Crystals that contain oxygen compared by density and volume per atom

This table covers 9 crystals that contain oxygen. Its columns give the density and volume per atom, computed with PBE using VASP 6.6.1. The mean atomic mass is not a calculated result. It follows directly from the formula.

```
crystal,mean atomic mass (u),density (g/cm³),volume per atom (Å³)
Si5O12 (P2),19.6,2.451,13.2
Zn6O (R-3m),58.3,6.670,14.5
SiO2 (P4_32_12),20.0,2.168,15.3
InBiO2 (P-3m1),88.9,8.049,18.4
InCdS2O (P4/mmm),61.5,4.809,21.2
BiO (zinc blende),112.5,8.565,21.8
In4O (I-43m),95.1,5.767,27.4
Ca4AlO (P4/mmm),33.9,1.829,30.8
Mg3Te2O (P-62m),57.4,2.314,41.2
```

In the table, BiO has the highest density. That value is 8.565 g/cm³. At the other end sits Ca4AlO, with 1.829 g/cm³. The density and the mean atomic mass tend to move together. A higher density usually comes with a higher mean atomic mass. There can be exceptions.

Compare Si5O12 with Ca4AlO. The density is 2.451 g/cm³ for Si5O12 and 1.829 g/cm³ for Ca4AlO. The mean atomic mass is 19.6 u for Si5O12 and 33.9 u for Ca4AlO. So here the trend breaks, since the mean atomic mass of Si5O12 is lower. Here Ca4AlO loses to Si5O12 in density. Its atoms are heavier, so that cannot be it. Its atoms take more room, at 30.8 Å³ each against 13.2 Å³. Since density is mean atomic mass over volume per atom, that settles it.